Here you find 8 films that contain arsenic with their electron affinity and band gap, all calculated with PBEsol using Quantum ESPRESSO.

| crystal | crystal structure | film | electron affinity (eV) | band gap (eV) |
|---|---|---|---|---|
| Ga4InAs2P3(010) | Cm | 5.9 Å | 4.9 | 0.278 |
| In3As2P(100) | Imm2 | 6.4 Å | 4.6 | 0.417 |
| Al2Ga2In2As3P3(100) | – | 8 Å, P at the surface | 4.2 | 1.013 |
| AlGaAsP(010) | Pmc2_1 | 13.6 Å | 4.2 | 0.955 |
| In5As3P2(11-20) | R3m | 8.5 Å | 4.0 | 0.989 |
| Al4As3P(10-10) | – | 14 Å, P at the surface | 4.0 | 1.501 |
| In2AsN(11-20) | R3m | 3.9 Å | 3.9 | 1.319 |
| Al3Ga2AsP4(11-20) | R3m | 3.9 Å | 3.8 | 1.935 |

The largest band gap in the table belongs to Al3Ga2AsP4(11-20) (1.935 eV), the smallest to Ga4InAs2P3(010) (0.278 eV). In most cases, the crystals whose electron affinity is larger are those whose band gap is smaller. Among the exceptions I count Al2Ga2In2As3P3(100) and In5As3P2(11-20). Here the crystal with the larger electron affinity, Al2Ga2In2As3P3(100) (4.2 eV against 4.0 eV), has the larger band gap (1.013 eV against 0.989 eV). I split the table into the 5 crystals that contain indium and the remaining ones. Their mean band gaps are 0.803 eV and 1.464 eV.